### Overview of the calculated substitution energy, maximum gap near the Fermi level and distance to the site's neighbours of point defects in crystals that contain phosphorus

The table collects the calculated substitution energy, maximum gap near the Fermi level and distance to the site's neighbours of 14 point defects in crystals that contain phosphorus, obtained with r2SCAN as implemented in the unnamed plane-wave code.

```
crystal    crystal structure                                                                 defect  substitution energy (eV)  max. gap near the Fermi level (eV)  mean distance to neighbours (Å)
AlInB2P4                Amm2                                             Sn-doped, cell of 32 atoms                       2.5                                0.55                           2.4769
Al5As2P3               I-4m2                                             Si-doped, cell of 50 atoms                       2.1                                1.79                           2.3714
Al2Ga4P5N                 C2                                             Si-doped, cell of 36 atoms                       1.9                                1.19                           1.8254
Ga2InP3                   Cm  Ge-doped, −3.6% biaxial strain in the (11-20) plane, cell of 24 atoms                       1.7                                0.86                           2.4422
AlIn5AsP5               P3m1                                             Cd-doped, cell of 48 atoms                       1.6                                1.03                           2.5874
Ga4SbAsP2               Amm2                                             Si-doped, cell of 32 atoms                       1.3                                0.62                           2.4184
ZnSnP2                 I-42d                                              N-doped, cell of 32 atoms                       1.3                                0.69                           2.1376
GaP                 wurtzite                                              B-doped, cell of 36 atoms                       1.3                                1.57                           2.0683
BaCuSi2P3             P2_1/m                                             Sr-doped, cell of 42 atoms                       0.4                                0.76                           3.3580
Ga3InP4                 Amm2                                             Mg-doped, cell of 32 atoms                       0.3                                1.45                           2.4616
Ca5P8                   C2/m                                             La-doped, cell of 26 atoms                       0.1                                1.28                           3.0697
In4CdP4S                 R3m                                             Al-doped, cell of 40 atoms                      -0.6                                1.02                           2.4100
YAlAsP                  Pmm2                                              S-doped, cell of 32 atoms                      -0.8                                0.92                           2.6107
CuAg2PSe4                I-4                                             Si-doped, cell of 40 atoms                      -1.0                                0.68                           2.2897
```

The maximum gap near the Fermi level and the distance to the site's neighbours do not appear to be related in any systematic way here. The largest maximum gap near the Fermi level in the table is found for Si-doped Al5As2P3 (1.79 eV), and the smallest maximum gap near the Fermi level for Sn-doped AlInB2P4 (0.55 eV). The defects are treated as neutral, and their energies refer to atoms exchanged with the pure elements.